Table of elastic constant C44 and elastic constant C13 for crystals of space group R3m

Here we look at 14 crystals of space group R3m. Their elastic constant C44 and elastic constant C13 were calculated in UPET with PET-OMAD-S, and the table below shows the results. The column with the mean atomic mass is derived from the formula and does not come from the calculations.

```
crystal	C44 (GPa)	mean atomic mass (u)	C13 (GPa)
HgPbTeS	9	142	39.6
Mg2ZnCd4Se7	12	80	36.4
Cd4HgRh2Si	13	111	57.0
CdSnAsN	14	80	61.4
Zn4HgTe2Se3	20	95	34.6
Al2In2Sb3P	20	85	32.0
GePb5C4	20	116	54.1
ZnSnAsN	27	68	64.5
ZnAl4As4S	31	51	36.4
Al3InP4	33	40	43.8
GeSnSeS	38	76	33.1
Sc2Al2GaN5	44	28	94.2
ZnGeN2	68	42	82.1
GaInB2N4	97	33	112.0
```

The elastic constant C44 ranges from 9 GPa for HgPbTeS up to 97 GPa for GaInB2N4. As a rule, though not without exceptions, the crystals whose mean atomic mass is higher are those whose elastic constant C44 is lower. You can see an exception in GePb5C4 and Mg2ZnCd4Se7: GePb5C4 has the higher mean atomic mass of the two, 116 u compared with 80 u, and still its elastic constant C44 (20 GPa) is higher than that of Mg2ZnCd4Se7 (12 GPa). For the 5 crystals in the table that contain nitrogen, the elastic constant C44 averages 50 GPa. The other crystals have a mean elastic constant C44 of 22 GPa.